### The minimum direct gap and ionisation energy of films with (100) faces from calculation

For 14 films with (100) faces, the minimum direct gap and ionisation energy were computed with VASP 6.6.1 using PBE. The values are collected in the table below. For the structures themselves, a prior relaxation with r2SCAN was used.

| crystal | crystal structure | film | minimum direct gap (eV) | ionisation energy (eV) |
|---|---|---|---|---|
| SiGe5(100) | I-4m2 | 8.0 Å, H-capped | 1.18 | 4.42 |
| SiSn(100) | Imm2 | 8.4 Å, H-capped | 1.12 | 4.54 |
| Si5Ge(100) | Imm2 | 5.8 Å, H-capped | 1.46 | 4.80 |
| AlGa4As5(100) | Imm2 | 8.1 Å | 1.08 | 5.02 |
| PbSbS2Br(100) | C2/m | 6.8 Å | 0.62 | 5.13 |
| AlIn2As3(100) | I-4m2 | 4.2 Å | 1.60 | 5.16 |
| Al2GaAs3(100) | Imm2 | 12.1 Å | 1.34 | 5.18 |
| MgHg2Te3(100) | I-4m2 | 9.2 Å | 1.01 | 5.18 |
| GaAlN2(100) | P-4m2 | 4.7 Å | 1.54 | 5.26 |
| Sr2TaGaO6(100) | I4/m | 11.1 Å | 3.28 | 5.84 |
| ZrO2(100) | P4_2/nmc | 7.2 Å | 3.52 | 5.86 |
| BaClF(100) | P4/nmm | 10.9 Å | 4.86 | 6.01 |
| MgSb2O6(100) | P4_2/mnm | 4.7 Å | 1.90 | 8.04 |
| GeO2(100) | Pbcn | 8.6 Å | 2.11 | 8.37 |

Of the crystals listed, GeO2(100) has the highest ionisation energy, at 8.37 eV, and SiGe5(100) the lowest, at 4.42 eV. The table shows a general tendency for the ionisation energy to rise with the minimum direct gap, even if individual crystals depart from it.

Counter to this trend, the minimum direct gap of Si5Ge(100) (1.46 eV) is larger than that of MgHg2Te3(100) (1.01 eV), and yet the ionisation energy of Si5Ge(100) (4.80 eV) is lower than that of MgHg2Te3(100) (5.18 eV). The 4 crystals that contain oxygen have a mean ionisation energy of 7.03 eV, compared with 5.07 eV for the rest.